# Crystals that contain sulfur: longitudinal speed of sound, minimum optical phonon frequency, volume per atom and elastic constant C11

Below are 11 crystals that contain sulfur with their longitudinal speed of sound, minimum optical phonon frequency, volume per atom and elastic constant C11. All values were calculated with SevenNet-l3i5 using SevenNet 0.13.0.

| crystal | structure | longitudinal speed of sound (km/s) | min. optical phonon at Γ (cm⁻¹) | volume per atom (Å³) | C11 (GPa) |
|---|---|---|---|---|---|
| RbLaZr2S6 | P4/mmm | 5.4 | -93.8 | 25.17 | 140 |
| MnCrS2 | P4/mmm | 5.3 | 65.0 | 16.15 | 119 |
| ZnBeS2 | I-42d | 6.2 | 107.3 | 17.07 | 115 |
| Sr2Li2SeSF2 | P4mm | 4.9 | 79.0 | 18.71 | 104 |
| RbLaSn2S6 | P4/mmm | 4.5 | -37.6 | 25.53 | 83 |
| MgCd2Se2S | I-4m2 | 4.0 | 51.0 | 27.71 | 75 |
| CdS | wurtzite | 4.0 | 40.5 | 26.23 | 74 |
| TlBiSeS | P4/mmm | 3.0 | -168.1 | 27.60 | 65 |
| Cd5Te2SeS2 | R3m | 3.4 | 22.0 | 30.74 | 63 |
| Mg5Te4S | R3m | 3.8 | 27.7 | 32.02 | 57 |
| Al2Hg3S6 | R3 | 3.3 | 23.4 | 25.52 | 55 |

Where the elastic constant C11 is higher, the longitudinal speed of sound is mostly higher too. TlBiSeS goes against this: its elastic constant C11 is higher than that of Mg5Te4S (65 GPa against 57 GPa), yet its longitudinal speed of sound is lower (3.0 km/s against 3.8 km/s). Elastic constant C11 ranges from 55 GPa for Al2Hg3S6 to 140 GPa for RbLaZr2S6.

In the table, a negative phonon frequency stands for an imaginary one, and any imaginary frequency means the structure is unstable as given.